### Mean nearest-neighbour distance, lattice parameter c and density for a set of crystals with the rutile structure

For 11 crystals with the rutile structure, the table gives the mean nearest-neighbour distance, lattice parameter c and density as calculated with PBEsol. The calculations were run in Quantum ESPRESSO 7.5. The mean atomic mass is given by the formula alone, so it is not a calculated result.

| crystal | mean nearest-neighbour distance (Å) | mean atomic mass (u) | c (Å) | density (g/cm³) |
|---|---|---|---|---|
| MgC2 | 1.5521 | 16 | 4.909 | 2.13 |
| NaO2 | 1.6216 | 18 | 4.648 | 2.37 |
| TiS2 | 2.3473 | 37 | 3.336 | 3.28 |
| MnF2 | 2.0802 | 31 | 3.274 | 4.00 |
| MnO2 | 1.8668 | 29 | 2.832 | 5.32 |
| RuS2 | 2.3016 | 55 | 3.634 | 5.41 |
| NbO2 | 2.0121 | 42 | 2.886 | 5.94 |
| OsS2 | 2.3070 | 85 | 3.667 | 8.26 |
| OsSe2 | 2.4306 | 116 | 3.862 | 9.65 |
| PtO2 | 1.9779 | 76 | 3.197 | 11.56 |
| OsO2 | 1.9473 | 74 | 3.183 | 11.66 |

OsO2 has the highest density in the table, 11.66 g/cm³, and MgC2 the lowest, 2.13 g/cm³. Looking down the columns, the crystals with the higher density usually also have the higher mean atomic mass. MnO2 and TiS2 go against this. The density of MnO2 is higher (5.32 g/cm³ against 3.28 g/cm³), but its mean atomic mass is lower than that of TiS2 (29 u against 37 u). Although the atoms of TiS2 are heavier than those of MnO2, TiS2 has the lower density. The reason is the volume per atom, which is 18.906 Å³ for TiS2 and 9.040 Å³ for MnO2. No uniform trend of the density accompanies the steps down the group in OsO2 11.66 g/cm³, OsS2 8.26 g/cm³, OsSe2 9.65 g/cm³.